Using the unnamed code with r2SCAN, we computed the volume per atom and density of 12 crystals of space group Pm-3m, and the table reports the results. The mean atomic mass is given for reference and follows from the formula, not from the calculations.

<table>
<tr><th>crystal</th><th>volume per atom (Å³)</th><th>mean atomic mass (u)</th><th>density (g/cm³)</th></tr>
<tr><td>Na</td><td>39.78</td><td>23</td><td>0.96</td></tr>
<tr><td>Yb</td><td>35.69</td><td>173</td><td>8.05</td></tr>
<tr><td>Sc3ReBi</td><td>28.54</td><td>106</td><td>6.17</td></tr>
<tr><td>Sr3BiN</td><td>28.51</td><td>97</td><td>5.66</td></tr>
<tr><td>Ta</td><td>20.35</td><td>181</td><td>14.77</td></tr>
<tr><td>Ag</td><td>20.01</td><td>108</td><td>8.95</td></tr>
<tr><td>Mg3SnO</td><td>16.41</td><td>42</td><td>4.20</td></tr>
<tr><td>Si</td><td>16.12</td><td>28</td><td>2.89</td></tr>
<tr><td>Cu</td><td>13.30</td><td>64</td><td>7.93</td></tr>
<tr><td>Co</td><td>12.59</td><td>59</td><td>7.77</td></tr>
<tr><td>Ta4C3</td><td>12.38</td><td>109</td><td>14.56</td></tr>
<tr><td>TiCo3H</td><td>9.44</td><td>45</td><td>7.94</td></tr>
</table>

A higher mean atomic mass is mostly accompanied by a higher density in this set, though not in every case. Sc3ReBi runs against this trend. Its mean atomic mass is higher than that of TiCo3H (106 u against 45 u), yet its density is lower (6.17 g/cm³ against 7.94 g/cm³). The lower density of Sc3ReBi compared with TiCo3H, despite its heavier atoms, follows from the volume per atom. Each atom in Sc3ReBi occupies 28.54 Å³, while in TiCo3H it occupies only 9.44 Å³, and since density is mean atomic mass over volume per atom, this outweighs the difference in mass. Among these crystals, Ta has the highest density, 14.77 g/cm³, and Na the lowest, 0.96 g/cm³. The mean atomic mass hardly distinguishes Ag from Ta4C3, with 108 u and 109 u. Their densities, however, are 8.95 g/cm³ and 14.56 g/cm³.